Values of minimum optical phonon frequency, effective electron mass and static permittivity in crystals of space group Cm

For 9 crystals of space group Cm, the minimum optical phonon frequency, effective electron mass and static permittivity were calculated with PBEsol in VASP 6.6.1 and are given below. The column for mean atomic mass is derived from the formula alone.

| crystal | min. optical phonon at Γ (cm⁻¹) | mean atomic mass (u) | electron mass (mₑ) | static relative permittivity |
|---|---|---|---|---|
| GaInB2N4 | 111.4 | 32.77 | 0.31 | 13.88 |
| Al3GaO6 | 154.8 | 24.67 | 0.35 | 9.47 |
| ScAl2GaN4 | 171.9 | 28.08 | 0.29 | 10.52 |
| Mg3CdTe4 | 31.2 | 86.97 | 0.15 | 8.63 |
| InAlN2 | 92.9 | 42.45 | 0.16 | 10.90 |
| ScAlIn2N4 | 133.7 | 44.70 | 0.19 | 43.50 |
| KPH2SeO3 | 78.3 | 24.88 | 0.43 | 6.87 |
| Be5HgTe6 | 47.1 | 84.27 | 0.34 | 10.37 |
| ScIn3O6 | 49.6 | 48.54 | 0.25 | 18.23 |

- ScAl2GaN4 has the highest minimum optical phonon frequency in the table (171.9 cm⁻¹), and Mg3CdTe4 has the lowest minimum optical phonon frequency (31.2 cm⁻¹).
- Crystals with a higher minimum optical phonon frequency tend to have a lower mean atomic mass.
- Compare ScAlIn2N4 and KPH2SeO3: minimum optical phonon frequency 133.7 cm⁻¹ and 78.3 cm⁻¹, mean atomic mass 44.70 u and 24.88 u. Despite the higher minimum optical phonon frequency, ScAlIn2N4 has the higher mean atomic mass.
- The 4 crystals that contain aluminium have a mean minimum optical phonon frequency of 138.3 cm⁻¹. For the others, the mean is 63.5 cm⁻¹.